### Results for crystals of space group Pm: density and transverse speed of sound

The values of density and transverse speed of sound shown here for 11 crystals of space group Pm were obtained from calculations with PET-OMat-S, run in UPET 0.3.1.

```
crystal        density (g/cm³)  transverse speed of sound (km/s)
MnRhB2P2                 5.995                             3.809
CoNiSiGe                 7.136                             3.096
NiPtIr2Si4              10.969                             2.837
TiNiW2Ge8                8.955                             2.738
HfTiV2O8                 3.567                             2.635
Al2GaInSb2As2            4.639                             2.498
Hf2NiPtSi4               9.986                             2.288
SbAs3                    5.812                             2.179
Sc2AlGa4InAs8            4.455                             2.141
Hf3Ni4Si                11.037                             1.876
ZnSn5Se5S                5.098                             1.342
```

The highest density in the table belongs to Hf3Ni4Si (11.037 g/cm³), the lowest to HfTiV2O8 (3.567 g/cm³). Knowing the transverse speed of sound of a crystal in this set says little about its density. The mean density is 9.617 g/cm³ for the 5 crystals that contain nickel and 4.928 g/cm³ for all other entries.